# Computed gap between filled and empty levels and change in volume per atom for zirconium-doped crystals

All values of gap between filled and empty levels and change in volume per atom in the table refer to 7 zirconium-doped crystals and were computed with the unnamed code at the rVV10 level.

| crystal | crystal structure | defect | gap between filled and empty levels (eV) | change in volume (%) |
|---|---|---|---|---|
| SnS2 | R-3m | Zr-doped, cell of 36 atoms | 0.412 | 0.1 |
| SnSe2 | CdI2 type | Zr-doped, cell of 27 atoms | 0.000 | -0.1 |
| WS2 | P6_3/mmc | Zr-doped, cell of 24 atoms | 0.000 | 2.2 |
| MoSe2 | P6_3/mmc | Zr-doped, cell of 24 atoms | 0.000 | 2.0 |
| TiSnSeS3 | P3m1 | Zr-doped, cell of 36 atoms | 0.043 | 1.1 |
| InSe | P6_3/mmc | Zr-doped, cell of 32 atoms | 0.000 | -0.6 |
| HfS3 | P2_1/m | Zr-doped, cell of 48 atoms | 1.168 | 0.2 |

The change in volume per atom is largest for Zr-doped WS2 (2.2 %) and smallest for Zr-doped InSe (-0.6 %). No systematic connection between the gap between filled and empty levels and the change in volume per atom is apparent in these data.